The mean nearest-neighbour distances given here for 10 crystals of space group P4/mmm were obtained by calculation, with PBEsol as the method and the unnamed code as the code. The mean atomic mass listed here is derived from the formula, not computed by the workflow. It should be kept in mind that these results do not show whether the crystals can all be made, as some are purely theoretical.

```
crystal    mean atomic mass (u)  mean nearest-neighbour distance (Å)
SrHfAl2O6                 41.61                                1.973
SrCaGe2O6                 36.90                                2.039
TiCrN2                    31.97                                2.065
MgSc2ZrO6                 30.14                                2.109
Sc2AlN3                   26.49                                2.121
TiNbN2                    42.20                                2.149
Sr2ZrSnO6                 48.12                                2.204
Nb2CN                     52.96                                2.206
Fe4Co3Pd                  63.32                                2.451
GaInP2                    61.62                                2.645
```

The two properties tend to move together: where the mean nearest-neighbour distance is larger, the mean atomic mass is usually higher too. The comparison between Sc2AlN3 and SrHfAl2O6 departs from this pattern, since Sc2AlN3 has the larger mean nearest-neighbour distance, 2.121 Å against 1.973 Å, while its mean atomic mass is lower, 26.49 u against 41.61 u. Looking at the mean nearest-neighbour distance column, GaInP2 stands at the top with 2.645 Å, whereas SrHfAl2O6, at 1.973 Å, has the smallest mean nearest-neighbour distance of the table.